## On the elastic constant C12 and mean nearest-neighbour distance of crystals of space group P-6m2

This table collects calculated values of elastic constant C12 and mean nearest-neighbour distance for 15 crystals of space group P-6m2. The calculations used PET-MAD-S 1.6 as implemented in UPET.

| crystal | C12 (GPa) | mean nearest-neighbour distance (Å) |
|---|---|---|
| Y2TlAs3 | 38.83 | 2.92 |
| BaAlSi | 33.31 | 2.85 |
| AlGaIn2Sn8P4 | 41.98 | 2.83 |
| LiScSe2 | 54.00 | 2.65 |
| CuPd2Sb | 125.99 | 2.62 |
| InCuPd2 | 125.54 | 2.59 |
| MgZnSe2 | 62.44 | 2.52 |
| ZrTi7S8 | 65.42 | 2.49 |
| Ti2P4Te | 92.61 | 2.42 |
| MgTi4InC2 | 51.52 | 2.35 |
| Ti4AlBiC2 | 85.90 | 2.34 |
| TaNb6C7 | 138.85 | 2.27 |
| CdCuPF | 120.74 | 2.26 |
| YNbSeN2 | 144.78 | 2.23 |
| Ta2Nb3N5 | 146.37 | 2.22 |

Of all crystals in the table, Ta2Nb3N5 has the highest elastic constant C12, at 146.37 GPa. The lowest elastic constant C12 belongs to BaAlSi, at 33.31 GPa. The elastic constant C12 mostly falls as the mean nearest-neighbour distance rises. CuPd2Sb and MgTi4InC2 form an exception. The mean nearest-neighbour distance of CuPd2Sb (2.62 Å) is larger than that of MgTi4InC2 (2.35 Å). Even so, the elastic constant C12 of CuPd2Sb (125.99 GPa) is higher than that of MgTi4InC2 (51.52 GPa). For the 3 crystals that contain niobium, the mean elastic constant C12 is 143.33 GPa. It is 74.86 GPa for all other crystals.